Computed mean nearest-neighbour distance, ionisation energy, band gap and electron affinity of films with (001) faces

The table below lists the mean nearest-neighbour distance, ionisation energy, band gap and electron affinity of 11 films with (001) faces, all calculated with PBEsol in VASP.

| crystal | crystal structure | film | mean nearest-neighbour distance (Å) | ionisation energy (eV) | band gap (eV) | electron affinity (eV) |
|---|---|---|---|---|---|---|
| PdPtTe4(001) | P2_1/c | 6.6 Å | 2.680 | 4.8 | 0.218 | 4.6 |
| Pb3TeSe2(001) | Immm | 13.2 Å | 2.930 | 4.6 | 0.741 | 3.9 |
| Ga2O3(001) | C2/m | 11.3 Å | 1.850 | 6.8 | 1.131 | 5.7 |
| Zn3SbP5(001) | – | 14 Å, Sb at the surface | 2.254 | 4.4 | 1.192 | 3.2 |
| TiO2(001) | – | 7 Å, Ti at the surface | 1.866 | 5.7 | 1.540 | 4.2 |
| ZnS(001) | P4_2/mnm | 15.2 Å | 2.268 | 6.0 | 2.361 | 3.7 |
| SiO2(001) | rutile | 8.1 Å | 1.697 | 6.8 | 2.509 | 4.3 |
| ZrTiO4(001) | C2/m | 7.2 Å | 1.926 | 6.2 | 2.938 | 3.3 |
| ZrHfO4(001) | P2_1 | 5.2 Å | 1.976 | 4.6 | 2.984 | 1.6 |
| CsReO4(001) | I4_1/amd | 11.0 Å | 1.964 | 7.4 | 4.063 | 3.4 |
| RbBr(001) | rock salt | 10.2 Å | 3.403 | 5.8 | 4.271 | 1.6 |

If we compare the band gap with the electron affinity, the one generally rises as the other falls, though not in every case. The tendency does not always hold. For SiO2(001) the band gap is 2.509 eV, for Zn3SbP5(001) it is 1.192 eV. The electron affinity of SiO2(001) is 4.3 eV, which is larger than the 3.2 eV of Zn3SbP5(001). With band gaps of 2.938 eV and 2.984 eV, ZrTiO4(001) and ZrHfO4(001) are nearly level, whereas their electron affinities of 3.3 eV and 1.6 eV are not.